For 13 crystals of two elements, we calculated the bulk moduli with HSE06+D3(BJ), using the unnamed plane-wave code. The results are collected in the table that follows. One column is different in kind: the mean atomic mass is simply worked out from the formula of each crystal.

```
crystal,bulk modulus (GPa),mean atomic mass (u)
HfO2 (fluorite),282,70
ZrO2 (fluorite),274,41
CoGa (CsCl type),228,64
Be2C (antifluorite),224,10
CoSi2 (fluorite),221,38
InN (zinc blende),153,64
AuAl2 (fluorite),129,84
SrF2 (fluorite),75,42
Na2O (antifluorite),61,21
Li2Te (antifluorite),33,47
LiI (rock salt),26,67
K2S (antifluorite),23,37
Rb2S (antifluorite),20,68
```

There is no evident pattern connecting the mean atomic mass with the bulk modulus among these crystals. On average, the bulk modulus is 72 GPa for the 5 crystals that have the antifluorite structure and 174 GPa for the remaining ones. The bulk modulus ranges from 20 GPa for Rb2S up to 282 GPa for HfO2.